### Calculated mean nearest-neighbour distance, formation energy and density for crystals of space group I-42d

Each row is one of 13 crystals of space group I-42d. The columns give the mean nearest-neighbour distance, formation energy and density. These are calculated values (PET-MAD-S 1.6, UPET 0.3.1).

| crystal | mean nearest-neighbour distance (Å) | formation energy (eV/atom) | density (g/cm³) |
|---|---|---|---|
| SnPb3 | 3.14 | 0.09 | 9.8 |
| GePbP2 | 2.48 | 0.08 | 5.9 |
| SiTe2 | 2.53 | −0.11 | 4.6 |
| CdGeP2 | 2.40 | −0.17 | 4.6 |
| CdSnP2 | 2.54 | −0.18 | 4.8 |
| CdSiP2 | 2.33 | −0.28 | 4.0 |
| MgGeP2 | 2.39 | −0.40 | 3.0 |
| MgSiAs2 | 2.43 | −0.41 | 3.6 |
| AlCuTe2 | 2.60 | −0.43 | 5.2 |
| InCuSe2 | 2.47 | −0.55 | 5.7 |
| NaGaS2 | 2.40 | −1.16 | 2.9 |
| La2CdSe4 | 2.84 | −1.82 | 6.3 |
| CaLa2Te4 | 3.23 | −1.90 | 6.0 |

The density spans from 2.9 g/cm³ for NaGaS2 to 9.8 g/cm³ for SnPb3. Compare the density and mean nearest-neighbour distance columns. Mostly, where the density is higher, the mean nearest-neighbour distance is larger too. Compare CdSiP2 (density 4.0 g/cm³, mean nearest-neighbour distance 2.33 Å) with NaGaS2 (density 2.9 g/cm³, mean nearest-neighbour distance 2.40 Å). CdSiP2 has the higher density, yet the smaller mean nearest-neighbour distance. Down one group, with all else fixed: CdSiP2 4.0 g/cm³, CdGeP2 4.6 g/cm³, CdSnP2 4.8 g/cm³. The density increases at each step.